### Table of band gaps for crystals that contain sulfur

For 15 crystals that contain sulfur, the band gaps were calculated with AM05 using Quantum ESPRESSO, and the results are given below. Before these calculations, all structures had been relaxed with r2SCAN. Values of mean atomic mass follow from each formula and are not outputs of the calculations.

| crystal | structure | band gap (eV) | mean atomic mass (u) |
|---|---|---|---|
| KPt2S3 | R-3m | 1.204 | 87.57 |
| ZnS | P6_3mc | 2.071 | 48.72 |
| Cu2GeS3 | Cc | 0.170 | 49.32 |
| SnSO3 | P2_1/m | 2.803 | 39.75 |
| Cd3Se2S | P-3m1 | 0.000 | 87.87 |
| Cu2GeS3 | Cm | 0.000 | 49.32 |
| Rb2Cu3S4 | Fmmm | 0.000 | 54.42 |
| La2SO2 | P-3m1 | 3.015 | 68.38 |
| HgS | P6_3mc | 0.000 | 116.33 |
| Ag3AsS3 | R3c | 1.038 | 70.67 |
| La2Te2S | P-3m1 | 1.173 | 113.02 |
| YS | rock salt | 0.000 | 60.48 |
| Ag3PS3 | R3c | 1.165 | 64.39 |
| Pb5SeS4 | C2/m | 0.386 | 124.32 |
| ZnSbS | Pnma | 0.000 | 73.07 |

- With 1.173 eV and 1.165 eV, the band gap of La2Te2S and Ag3PS3 is almost equal. Their mean atomic mass differs clearly, 113.02 u for La2Te2S and 64.39 u for Ag3PS3.
- Across the table, knowing the band gap of a crystal says little about its mean atomic mass.
- A mean band gap of 0.057 eV holds for the 3 crystals that contain copper, and a mean of 1.071 eV for all others.